## Calculated outward shift of the neighbours, maximum shift of a host atom and defect formation energy of point defects in crystals that contain molybdenum

The table lists the outward shift of the neighbours, maximum shift of a host atom and defect formation energy of 13 point defects in crystals that contain molybdenum, calculated with rVV10 in the unnamed plane-wave code.

| crystal | crystal structure | defect | mean outward shift of neighbours (Å) | max. shift of a host atom (Å) | defect formation energy (eV) |
|---|---|---|---|---|---|
| WMo3Te8 | Pmm2 | Mo-on-Te antisite (site 2 of 4), cell of 24 atoms | -0.21 | 0.23 | 3.8 |
| ReMo3Te8 | Pmm2 | Mo-on-Te antisite (site 4 of 4), cell of 24 atoms | -0.18 | 0.23 | 3.9 |
| WMoTe2S2 | P-6m2 | Mo-on-Te antisite, −1.6% biaxial strain in the (0001) plane, cell of 24 atoms | -0.17 | 0.19 | 2.9 |
| Mo2Te2SeS | Cm | Te vacancy (site 1 of 4), cell of 23 atoms | -0.08 | 0.11 | 2.4 |
| ZrMoTe4 | P2_1/m | Zr vacancy, cell of 23 atoms | -0.08 | 0.47 | 3.8 |
| MoTe2 | R3m | Te vacancy (site 1 of 2), cell of 35 atoms | -0.07 | 0.17 | 2.2 |
| TiMoSe2S2 | P3m1 | S-on-Se antisite (next to 3 Ti), cell of 24 atoms | -0.05 | 0.05 | -0.5 |
| WMoSe3S | Pmn2_1 | Mo-on-S antisite, cell of 24 atoms | -0.04 | 0.07 | 5.3 |
| WMoSe4 | P-6m2 | W-on-Se antisite (next to 3 Mo), cell of 24 atoms | -0.03 | 0.06 | 5.6 |
| WMoSe2S2 | P3m1 | Mo-on-Se antisite (next to 3 Mo), −1.5% biaxial strain in the (0001) plane, cell of 24 atoms | -0.02 | 0.04 | 4.1 |
| NbMoS4 | P-6m2 | Nb-on-Mo antisite, cell of 24 atoms | 0.03 | 0.03 | -0.7 |
| Mo2TeSeS2 | P3m1 | Se-on-Mo antisite (next to 3 S and 3 Te), cell of 24 atoms | 0.16 | 0.23 | 4.1 |
| NbMoTe4 | P-6m2 | Te vacancy (next to 3 Nb), cell of 23 atoms | 0.29 | 0.59 | 1.8 |

Sorting by maximum shift of a host atom leaves the outward shift of the neighbours without any clear pattern. At 0.29 Å, the outward shift of the neighbours of the Te vacancy in NbMoTe4 is the largest in the table. At -0.21 Å, that of the Mo-on-Te antisite in WMo3Te8 is the smallest.